Here are 9 crystals of space group Immm that contain boron together with their lattice parameter b, Young's modulus and Poisson's ratio. These values are calculated, not measured: the method is PET-OMAD-S, and the program is UPET 0.3.1.

| crystal | b (Å) | Young's modulus (GPa) | Poisson's ratio |
|---|---|---|---|
| CoW2B2 | 4.53 | 502.17 | 0.24 |
| NiW2B2 | 4.53 | 479.59 | 0.25 |
| FeW2B2 | 4.55 | 470.81 | 0.26 |
| TaVB4 | 5.24 | 506.61 | 0.17 |
| GaBSbAs | 5.28 | 70.43 | 0.36 |
| NbMoB4 | 5.28 | 438.87 | 0.23 |
| HfVB4 | 5.29 | 507.72 | 0.14 |
| HfTiB4 | 5.33 | 510.47 | 0.14 |
| Mg4AlInB12 | 5.34 | 212.08 | 0.28 |

Comparing the columns, crystals with a higher Poisson's ratio mostly have a lower Young's modulus. Compare NiW2B2 and NbMoB4. NiW2B2 has the higher Poisson's ratio, 0.25 against 0.23. But its Young's modulus, 479.59 GPa, is higher than the 438.87 GPa of NbMoB4.